### Films that contain copper and their calculated density of states near the Fermi level and work function

This table gathers calculated values of the density of states near the Fermi level and work function for 7 films that contain copper. All of them come from PW91 calculations run in SIESTA. These calculations start from structures relaxed in a preceding step with PBE.

| crystal | crystal structure | film | DOS within 0.2 eV of the Fermi level (states/eV per atom) | work function (eV) |
|---|---|---|---|---|
| BaCoCuAs2(100) | I-4m2 | 8.3 Å | 0.70 | 3.473 |
| CuAgAu2Sn2(100) | Immm | 8.1 Å | 0.31 | 4.230 |
| CuAuSn2(010) | Imm2 | 16.0 Å | 0.45 | 4.261 |
| Cu2AuSn(100) | Ama2 | 4.4 Å | 0.44 | 4.515 |
| CuPt(11-20) | WC type | 4.1 Å | 1.16 | 4.721 |
| Cu3Pd(111) | Cu3Au type | 8.6 Å | 0.33 | 4.784 |
| CuO(101) | P4_2/mmc | 10.2 Å | 0.61 | 5.630 |

Looking at the density of states near the Fermi level column, CuPt(11-20) stands at the top with 1.16 states/eV per atom, whereas CuAgAu2Sn2(100), at 0.31 states/eV per atom, has the lowest density of states near the Fermi level of the table. In this table, density of states near the Fermi level and work function show no clear relation to each other.